Calculated with optB88-vdW in CP2K, the maximum shift of a host atom, defect formation energy and density of states near the Fermi level of 10 point defects in crystals that contain sulfur are collected in the table below.

```json
[
  {"crystal": "Ta2WMoS8", "crystal structure": "Pmm2", "defect": "Ta vacancy (site 2 of 2), cell of 23 atoms", "max. shift of a host atom (Å)": 0.073, "defect formation energy (eV)": 6.47, "DOS within 0.4 eV of the Fermi level (states/eV per atom)": 0.53},
  {"crystal": "TaSn4S10", "crystal structure": "P-3m1", "defect": "Sn vacancy (site 2 of 2), cell of 44 atoms", "max. shift of a host atom (Å)": 0.253, "defect formation energy (eV)": 5.46, "DOS within 0.4 eV of the Fermi level (states/eV per atom)": 0.42},
  {"crystal": "TaMoSe2S2", "crystal structure": "P-6m2", "defect": "Mo vacancy, cell of 23 atoms", "max. shift of a host atom (Å)": 0.023, "defect formation energy (eV)": 4.71, "DOS within 0.4 eV of the Fermi level (states/eV per atom)": 0.69},
  {"crystal": "TaWMoS6", "crystal structure": "–", "defect": "S vacancy (next to 1 Ta and 2 W), sheet, cell of 26 atoms", "max. shift of a host atom (Å)": 0.070, "defect formation energy (eV)": 3.49, "DOS within 0.4 eV of the Fermi level (states/eV per atom)": 0.43},
  {"crystal": "TaWSe3S", "crystal structure": "P3m1", "defect": "Ta vacancy, cell of 23 atoms", "max. shift of a host atom (Å)": 0.092, "defect formation energy (eV)": 3.48, "DOS within 0.4 eV of the Fermi level (states/eV per atom)": 0.24},
  {"crystal": "VReMo2S8", "crystal structure": "Pmm2", "defect": "Mo-on-S antisite (next to 2 Mo and 1 Re), cell of 24 atoms", "max. shift of a host atom (Å)": 0.270, "defect formation energy (eV)": 3.08, "DOS within 0.4 eV of the Fermi level (states/eV per atom)": 0.33},
  {"crystal": "NbSnS4", "crystal structure": "P-3m1", "defect": "Sn vacancy, cell of 23 atoms", "max. shift of a host atom (Å)": 1.026, "defect formation energy (eV)": 2.86, "DOS within 0.4 eV of the Fermi level (states/eV per atom)": 0.39},
  {"crystal": "Pt3Se4S2", "crystal structure": "P3m1", "defect": "S vacancy (site 1 of 2), cell of 35 atoms", "max. shift of a host atom (Å)": 0.202, "defect formation energy (eV)": 2.15, "DOS within 0.4 eV of the Fermi level (states/eV per atom)": 0.26},
  {"crystal": "ReMo3S8", "crystal structure": "Pmm2", "defect": "S vacancy (site 4 of 4), cell of 23 atoms", "max. shift of a host atom (Å)": 0.159, "defect formation energy (eV)": 2.11, "DOS within 0.4 eV of the Fermi level (states/eV per atom)": 0.24},
  {"crystal": "TaWTeS3", "crystal structure": "P3m1", "defect": "W interstitial, cell of 25 atoms", "max. shift of a host atom (Å)": 3.063, "defect formation energy (eV)": 1.14, "DOS within 0.4 eV of the Fermi level (states/eV per atom)": 0.38}
]
```

Crystals with a higher defect formation energy mostly have a higher density of states near the Fermi level as well. The Ta vacancy in TaWSe3S and the W interstitial in TaWTeS3 run against this tendency: the Ta vacancy in TaWSe3S has the higher defect formation energy (3.48 eV against 1.14 eV), yet its density of states near the Fermi level is lower, 0.24 states/eV per atom against 0.38 states/eV per atom. For the rest of the table the mean density of states near the Fermi level is 0.30 states/eV per atom, compared with 0.45 states/eV per atom for the 6 crystals that contain tantalum.